**Calculated bulk modulus, shear modulus and density of states near the Fermi level for elemental crystals**

Calculated data: bulk modulus, shear modulus and density of states near the Fermi level of 11 elemental crystals. Method: PBE. Program: VASP.

| crystal | structure | bulk modulus (GPa) | shear modulus (GPa) | DOS within 0.2 eV of the Fermi level (states/eV per atom) |
|---|---|---|---|---|
| La | fcc | 25 | 14.9 | 1.9 |
| Pm | fcc | 36 | 21.2 | 1.4 |
| Fe | hcp | 290 | 182.4 | 1.3 |
| Ti | P6/mmm | 112 | 62.1 | 1.0 |
| Co | hcp | 215 | 105.0 | 0.9 |
| Sb | hcp | 51 | 18.4 | 0.7 |
| Os | hcp | 408 | 259.8 | 0.6 |
| Pb | fcc | 40 | 11.6 | 0.5 |
| Li | hcp | 14 | 4.5 | 0.5 |
| Au | Cmcm | 136 | 21.8 | 0.3 |
| Ag | hcp | 91 | 28.2 | 0.3 |

There is no clear link between density of states near the Fermi level and shear modulus here.